# Computed mean nearest-neighbour distance and density for crystals of space group P4mm

We calculated the mean nearest-neighbour distance and density of 11 crystals of space group P4mm with PBEsol, using Quantum ESPRESSO 7.5, and collected the results in the table below. Unlike the other columns, the mean atomic mass needs no calculation. The formula gives it.

| crystal | mean nearest-neighbour distance (Å) | mean atomic mass (u) | density (g/cm³) |
|---|---|---|---|
| Sc2AlInN4 | 2.1262 | 36 | 5.46 |
| BaCaZrTiO6 | 2.0718 | 41 | 5.11 |
| Na2Mn2AsP | 2.5016 | 44 | 4.30 |
| Ba2Sr2ZrHf3O12 | 2.2297 | 63 | 7.43 |
| CaIn2Si2 | 2.7772 | 65 | 3.99 |
| NiIrSi2 | 2.3543 | 77 | 10.16 |
| TiCuAgRu | 2.5736 | 80 | 9.32 |
| AlCoCuW | 2.4555 | 83 | 11.06 |
| TaSiGe | 2.7050 | 94 | 10.29 |
| Fe2Co3Pt3 | 2.5143 | 109 | 14.48 |
| CdSnTeSe | 2.8625 | 109 | 6.81 |

The range of density runs from 3.99 g/cm³ for CaIn2Si2 up to 14.48 g/cm³ for Fe2Co3Pt3. Ordering the crystals by rising mean atomic mass puts them roughly in order of rising density too. CaIn2Si2 and Sc2AlInN4 are an exception. CaIn2Si2 has a higher mean atomic mass than Sc2AlInN4 (65 u and 36 u), but a lower density (3.99 g/cm³ and 5.46 g/cm³). The volume per atom explains it. For CaIn2Si2 it is 27.14 Å³, for Sc2AlInN4 only 10.94 Å³, so CaIn2Si2 ends up less dense despite its heavier atoms.